For 12 crystals that contain platinum, the densities of states near the Fermi level were calculated with PBE using SIESTA, and the results are collected below. Before the property calculations, each structure was relaxed with PBEsol. Mean atomic masses follow directly from the formulas and are not calculation results.

```
crystal        structure  mean atomic mass (u)  DOS within 0.2 eV of the Fermi level (states/eV per atom)
AuPt3               C2/c                 195.6                                                      1.228
FeNiPt2             Pmmm                 126.2                                                      1.007
Mn2Ni3Pt3           P4mm                 108.9                                                      0.927
Zr2Ti2CoPt          C2/m                  88.7                                                      0.926
TiPtSi2             Pmmm                  74.8                                                      0.539
ZrPtSi2Ge2            C2                  81.3                                                      0.505
Ti2NiPtSi4            Pm                  57.7                                                      0.428
AlCuPt      half-Heusler                  95.2                                                      0.402
AuPtGe2             Pnnm                 134.3                                                      0.362
CoPt3SiGe3            Pm                 111.3                                                      0.318
PdPtSi2           Pmc2_1                  89.4                                                      0.240
PdPt3Si4              Pm                 100.5                                                      0.233
```

PdPt3Si4 sits at the bottom of the density of states near the Fermi level range with 0.233 states/eV per atom, and AuPt3 at the top with 1.228 states/eV per atom. No clear trend connects density of states near the Fermi level with mean atomic mass in this set. Grouping the crystals by whether they contain silicon gives a mean density of states near the Fermi level of 0.377 states/eV per atom for the 6 that do and 0.809 states/eV per atom for the others.

These results do not establish that every crystal listed can be made. Some exist only as computed structures.